### Crystals that contain tantalum: calculated densities of states near the Fermi level

This table contains 16 crystals that contain tantalum. Their densities of states near the Fermi level were computed in VASP with revTPSS. The structures used here had been relaxed beforehand with PBEsol. The mean atomic mass is included for reference and follows from the formula rather than from the calculations.

| crystal | structure | mean atomic mass (u) | DOS within 0.2 eV of the Fermi level (states/eV per atom) |
|---|---|---|---|
| Ta2Si | I4/mcm | 130.0 | 0.536 |
| TaSi4C5 | P3m1 | 35.3 | 0.262 |
| TaSbSe5 | I4mm | 99.7 | 0.429 |
| ZrTaCN | R3m | 74.5 | 0.292 |
| Zr2Ta3 | R-3m | 145.1 | 1.616 |
| Ta2Nb3C5 | P-6m2 | 70.1 | 0.794 |
| Ta3Co3SiGe2 | P-6 | 99.2 | 0.723 |
| Hf2Ti2TaN5 | Imm2 | 70.4 | 0.408 |
| Ta2Co | I4/mcm | 140.3 | 0.818 |
| Ta2B | I4/mcm | 124.2 | 0.463 |
| TaAl6W | C2/m | 65.8 | 0.407 |
| Zr2TaC3 | I4/mmm | 66.6 | 0.234 |
| TaVSe5 | I4mm | 89.5 | 0.654 |
| TaNbWSi6 | Fmm2 | 69.6 | 0.260 |
| HfTa3N4 | R-3m | 97.2 | 0.357 |
| ZrTaSiGe | Pmm2 | 93.2 | 0.411 |

A tendency is seen for the density of states near the Fermi level to rise with the mean atomic mass: a higher mean atomic mass mostly goes with a higher density of states near the Fermi level. One exception is given by TaSbSe5, whose mean atomic mass (99.7 u) is higher than that of Ta2Nb3C5 (70.1 u) while its density of states near the Fermi level (0.429 states/eV per atom) is lower than that of Ta2Nb3C5 (0.794 states/eV per atom). The lowest density of states near the Fermi level was calculated for Zr2TaC3 and the highest for Zr2Ta3, with values of 0.234 states/eV per atom and 1.616 states/eV per atom respectively.